## Results for crystals that contain arsenic: density and formation energy

Listed below are 19 crystals that contain arsenic with their density and formation energy. All values were computed with SevenNet-l3i5 using SevenNet 0.13.0.

| crystal | structure | density (g/cm³) | formation energy (eV/atom) |
|---|---|---|---|
| BaCuIrAs2 | I-4m2 | 8.39 | −0.57 |
| GaBSbAs | P3m1 | 5.82 | 0.14 |
| MnAs | Pnma | 7.51 | −0.30 |
| Ti4AsC | I-4m2 | 4.86 | −0.39 |
| TaNb3As2P2 | Pmm2 | 8.18 | −0.80 |
| Ca6As2IBr3Cl2 | Pmm2 | 3.25 | −1.84 |
| ZnSiAs2 | I-42d | 4.53 | −0.20 |
| GaInAsP | I2_12_12_1 | 4.81 | −0.31 |
| In5As2P3 | R3m | 4.90 | −0.23 |
| Mn2Cu2AsP | P4mm | 7.29 | −0.12 |
| Ga4Sb3As | Amm2 | 5.35 | −0.17 |
| In5AsN4 | Imm2 | 6.45 | 0.11 |
| Ga6InSb5As2 | R3m | 5.34 | −0.16 |
| Ga3AsN2 | P6_3mc | 5.88 | −0.13 |
| In2SbAs | P3m1 | 5.36 | −0.16 |
| Al2GaInSb2As2 | C2 | 4.65 | −0.25 |
| AlGa2In2As5 | Cm | 4.92 | −0.33 |
| K2AgAs | Cmcm | 3.51 | −0.43 |
| BaPd2AsP | P4mm | 6.75 | −0.82 |

No clear relation between formation energy and density is apparent in this table. Of all entries, GaBSbAs has the highest formation energy, at 0.14 eV/atom. Ca6As2IBr3Cl2 has the lowest, at −1.84 eV/atom.